# Results for crystals that contain iron, volume per atom and formation energy

Here are calculated values for 9 crystals that contain iron, covering volume per atom and formation energy, obtained with PW91 using GPAW 26.7.0. One thing to bear in mind is that PW91 usually overestimates volumes slightly, which leaves the densities slightly too low.

| crystal | volume per atom (Å³) | formation energy (eV/atom) |
|---|---|---|
| FeNiAuPt (Pmmm) | 14.416 | -0.02 |
| FeNi (WC type) | 11.327 | 0.01 |
| FeCo3 (Cu3Au type) | 11.191 | 0.01 |
| FePd3 (Cu3Au type) | 14.726 | -0.10 |
| FeCo (CsCl type) | 11.556 | -0.06 |
| FeNiPdPt (Pmmm) | 13.699 | -0.14 |
| Lu2Ga8Fe (P4/mmm) | 17.644 | -0.41 |
| MnFeNi2 (P-6m2) | 11.015 | 0.05 |
| FeNi3 (Cu3Au type) | 11.118 | -0.09 |

Crystals with a larger volume per atom tend to have a lower formation energy, though the trend is not strict. This does not hold for FeNiAuPt and FeNi3: the volume per atom of FeNiAuPt is larger (14.416 Å³ compared with 11.118 Å³), but its formation energy is higher, -0.02 eV/atom against -0.09 eV/atom. Looking at the formation energy, the extremes are MnFeNi2 at 0.05 eV/atom and Lu2Ga8Fe at -0.41 eV/atom.